For each of 14 films with (110) faces, the surface energy, density of states near the Fermi level, work function and mean nearest-neighbour distance were calculated with r2SCAN in the unnamed code and entered in the table below.

```
crystal,crystal structure,film,surface energy (J/m²),DOS within 0.2 eV of the Fermi level (states/eV per atom),work function (eV),mean nearest-neighbour distance (Å)
MoB4(110),Immm,15.2 Å,2.055,0.18,5.1,1.839
NbO(110),Pm-3m,10.9 Å,2.372,0.48,3.2,2.069
Hf3TiC2N2(110),P4mm,11.4 Å,1.601,0.22,2.9,2.159
Hf2TiC3(110),I4/mmm,11.3 Å,1.753,0.13,4.2,2.202
ZrN(110),rock salt,14.5 Å,2.793,0.37,2.8,2.232
CoSi2(110),fluorite,3.8 Å,1.808,0.59,4.8,2.260
Ru(110),fcc,8.0 Å,2.923,1.07,4.3,2.548
MoSiGe(110),I4mm,11.6 Å,2.066,0.44,4.1,2.563
InAs(110),rock salt,4.0 Å,0.459,0.31,4.7,2.620
Sc2Ta2GaAs(110),F222,9.1 Å,1.837,0.54,3.7,2.728
MgNbPt2(110),P4/mmm,6.1 Å,1.983,0.53,4.4,2.756
YCu(110),CsCl type,7.3 Å,1.215,0.81,3.2,2.906
In(110),bcc,7.9 Å,0.315,0.50,4.1,3.238
Ca(110),fcc,11.7 Å,0.586,1.32,2.9,3.876
```

No crystal in the table exceeds Ca(110) in density of states near the Fermi level (1.32 states/eV per atom), and none falls below Hf2TiC3(110) (0.13 states/eV per atom). On the whole, the mean nearest-neighbour distance is larger where the density of states near the Fermi level is higher.

Ru(110) and In(110) do not fit the pattern. With 1.07 states/eV per atom, Ru(110) has a higher density of states near the Fermi level than In(110) with 0.50 states/eV per atom, yet the mean nearest-neighbour distance of Ru(110) (2.548 Å) is smaller than that of In(110) (3.238 Å). A further exception is NbO(110): its density of states near the Fermi level of 0.48 states/eV per atom is higher than the 0.31 states/eV per atom of InAs(110), yet its mean nearest-neighbour distance of 2.069 Å is smaller than the 2.620 Å of InAs(110).